What you see in the table are the Poisson's ratio, phonon-limited resistivity at 300 K and density of 10 crystals of space group P4/nmm that contain germanium, calculated with PBEsol using the unnamed plane-wave code.

| crystal | Poisson's ratio | resistivity from phonons at 300 K (μΩ cm) | density (g/cm³) |
|---|---|---|---|
| VSiGe | 0.20 | 12.7 | 6.3 |
| ZrNiGe2 | 0.26 | 25.7 | 7.8 |
| ZrTiGe | 0.35 | 40.8 | 6.5 |
| RuSiGe | 0.28 | 30.0 | 7.4 |
| WSiGe | 0.18 | 16.3 | 11.1 |
| TiRuGe | 0.35 | 35.5 | 7.8 |
| NiIrGe | 0.43 | 73.1 | 13.7 |
| NaZnGe | 0.27 | 19.2 | 4.5 |
| TaRuGe | 0.34 | 34.9 | 12.6 |
| ZrPtGe2 | 0.27 | 30.5 | 10.6 |

The phonon-limited resistivity at 300 K spans from 12.7 μΩ cm for VSiGe up to 73.1 μΩ cm for NiIrGe. The phonon-limited resistivity at 300 K and the Poisson's ratio mostly go up together here. Where the phonon-limited resistivity at 300 K is higher, the Poisson's ratio is usually higher too. One pair that breaks the pattern is ZrNiGe2 and NaZnGe. The phonon-limited resistivity at 300 K of ZrNiGe2 is 25.7 μΩ cm and that of NaZnGe is 19.2 μΩ cm, yet the Poisson's ratio of ZrNiGe2, 0.26, is lower than the 0.27 of NaZnGe. A quick split helps here: the 3 crystals that contain silicon come to 19.7 μΩ cm in mean phonon-limited resistivity at 300 K, the others to 37.1 μΩ cm.